Using VASP 6.6.1, the density of states near the Fermi level and maximum shift of a host atom of 6 point defects in crystals that contain potassium were calculated with PBEsol. The results are set out in the table below.

```
crystal,crystal structure,defect,DOS within 0.4 eV of the Fermi level (states/eV per atom),max. shift of a host atom (Å)
KCu4Se3,P4/mmm,"Cu vacancy, cell of 31 atoms",0.52,0.2
KAgMo2C2,P-6m2,"Ag-on-C antisite, cell of 24 atoms",0.55,0.4
K,bcc,"K interstitial, cell of 33 atoms",0.77,1.8
KBa2Nb3O9,P-3m1,"O vacancy (site 1 of 2), cell of 29 atoms",0.31,0.1
Rb2K3Ba3,Pmma,"Ba-on-K antisite (next to 3 Ba, 7 K and 4 Rb), cell of 32 atoms",1.24,0.7
KTiO3,P4mm,"H interstitial, cell of 31 atoms",0.40,0.5
```

Crystals with a higher density of states near the Fermi level mostly have a larger maximum shift of a host atom as well. An exception is the Cu vacancy in KCu4Se3: its density of states near the Fermi level is higher than that of the H interstitial in KTiO3 (0.52 states/eV per atom against 0.40 states/eV per atom), yet its maximum shift of a host atom is smaller (0.2 Å against 0.5 Å). The density of states near the Fermi level ranges from 0.31 states/eV per atom for the O vacancy in KBa2Nb3O9 to 1.24 states/eV per atom for the Ba-on-K antisite in Rb2K3Ba3.